Table of ionisation energy, band gap and electron affinity: films with (001) faces

The table below lists the ionisation energy, band gap and electron affinity of 9 films with (001) faces. I calculated all values with HSE06 in VASP. The geometries come from a prior relaxation with PBEsol.

| crystal | crystal structure | film | ionisation energy (eV) | band gap (eV) | electron affinity (eV) |
|---|---|---|---|---|---|
| NaBH4(001) | P4_2/nmc | 8.7 Å | 7.680 | 6.9 | 0.8 |
| LiAlO2(001) | P4_12_12 | 9.4 Å | 7.493 | 5.5 | 2.0 |
| KCl(001) | rock salt | 18.7 Å | 7.218 | 6.3 | 1.0 |
| ZrTiO4(001) | P2/c | 12.7 Å | 7.076 | 3.8 | 3.3 |
| AgCl(001) | – | 11 Å, Ag at the surface | 6.398 | 2.6 | 3.8 |
| CsI(001) | rock salt | 15.3 Å | 6.162 | 4.9 | 1.2 |
| AlN(001) | rock salt | 10.1 Å | 5.580 | 4.3 | 1.3 |
| RbHfAgTe3(001) | P2_1/m | 10.0 Å | 5.468 | 1.5 | 4.0 |
| CdAs(001) | Pbca | 8.0 Å | 5.029 | 1.5 | 3.6 |

The electron affinity and the band gap tend to move in opposite directions: where the electron affinity is larger, the band gap is mostly smaller. I note an exception in LiAlO2(001) and CsI(001): LiAlO2(001) has the larger electron affinity (2.0 eV, against 1.2 eV for CsI(001)), while its band gap of 5.5 eV is larger than the 4.9 eV of CsI(001).